The table lists the minimum direct gap and density of 8 crystals that contain antimony. All values were calculated with LDA in CP2K.

<table>
<tr><th>crystal</th><th>structure</th><th>minimum direct gap (eV)</th><th>density (g/cm³)</th></tr>
<tr><td>NaMgSb</td><td>P4/nmm</td><td>1.127</td><td>3.568</td></tr>
<tr><td>Al3SbAs2</td><td>P3m1</td><td>0.847</td><td>4.020</td></tr>
<tr><td>Al2In2SbP3</td><td>Amm2</td><td>0.587</td><td>4.261</td></tr>
<tr><td>Sc2Sb2Te3Se3</td><td>Pm</td><td>0.446</td><td>6.300</td></tr>
<tr><td>AlIn2Sb3</td><td>I-4m2</td><td>0.283</td><td>5.407</td></tr>
<tr><td>SbTeI</td><td>P3m1</td><td>0.753</td><td>6.043</td></tr>
<tr><td>InAlSb2</td><td>P-4m2</td><td>0.615</td><td>5.176</td></tr>
<tr><td>PbSbAsO6</td><td>P-31c</td><td>2.166</td><td>6.925</td></tr>
</table>

Knowing the minimum direct gap of a crystal here says little about its density. PbSbAsO6 has the highest density in the table, at 6.925 g/cm³. NaMgSb has the lowest, at 3.568 g/cm³.